Computed band gap, density and mean nearest-neighbour distance for crystals of space group Fmm2

The table below collects the band gap, density and mean nearest-neighbour distance for 6 crystals of space group Fmm2, computed with rSCAN in VASP. One column doesn't come from the calculations at all. The mean atomic mass follows directly from each formula.

```
crystal	band gap (eV)	mean atomic mass (u)	density (g/cm³)	mean nearest-neighbour distance (Å)
Si3Sn	0.263	50.74	3.409	2.42
Mg2Ge2SeC2S	0.780	41.12	3.927	2.13
Cs2SnBr3Cl3	2.176	81.18	3.934	2.80
NbW2Si4Ge2	0.000	79.80	9.245	2.64
W2MoSi4Ge2	0.000	80.14	9.545	2.60
W4Mo3	0.000	146.17	15.324	2.74
```

On the whole, density and mean atomic mass go up together, in the sense that crystals whose density is higher mostly have a higher mean atomic mass. Take Mg2Ge2SeC2S and Si3Sn, though. The density of Mg2Ge2SeC2S is higher, 3.927 g/cm³ to 3.409 g/cm³, but its mean atomic mass, at 41.12 u, is lower than the 50.74 u of Si3Sn. Because density is mean atomic mass over volume per atom, heavier atoms can be offset by more space. That is what happens for Si3Sn: its volume per atom is 24.718 Å³, against 17.386 Å³ for Mg2Ge2SeC2S, so it is the less dense of the two. Of all the crystals here, W4Mo3 gives the highest density, 15.324 g/cm³, and Si3Sn the lowest density, 3.409 g/cm³. If we take just the 3 crystals that contain tungsten, their density averages 11.371 g/cm³, against 3.757 g/cm³ for the other crystals.